The table below lists the distance to the site's neighbours, substitution energy and change in volume per atom of 10 point defects in crystals that contain niobium, all calculated with rev-vdW-DF2 in VASP 6.6.1.

| crystal | crystal structure | defect | mean distance to neighbours (Å) | substitution energy (eV) | change in volume (%) |
|---|---|---|---|---|---|
| NbWMo2S8 | Pmm2 | V-doped, cell of 24 atoms | 2.37 | 0.11 | −0.4 |
| NbWS4 | P-6m2 | Re-doped, cell of 24 atoms | 2.41 | 0.64 | −1.4 |
| NbMoSe4 | P-6m2 | S-doped, cell of 24 atoms | 2.45 | −0.59 | −0.7 |
| Nb2WMoSe8 | Pmm2 | Cl-doped, cell of 24 atoms | 2.57 | −1.18 | −0.5 |
| NbWTe2Se2 | P3m1 | V-doped, cell of 24 atoms | 2.61 | −0.55 | −0.2 |
| NbW3SeS7 | P3m1 | Br-doped, cell of 48 atoms | 2.65 | −0.83 | 0.1 |
| NbRhTe2Se2 | Pm | Sb-doped, cell of 24 atoms | 2.76 | 1.16 | −0.2 |
| NbMoSe2S2 | P3m1 | I-doped, cell of 24 atoms | 2.82 | −0.05 | 2.2 |
| NbWTe4 | P-6m2 | Sc-doped, cell of 24 atoms | 2.86 | −0.66 | 1.9 |
| NbWTeS3 | P3m1 | Bi-doped, +0.8% biaxial strain in the (0001) plane, cell of 24 atoms | 2.96 | 1.30 | 0.2 |

Sorting by distance to the site's neighbours leaves the substitution energy without a clear pattern.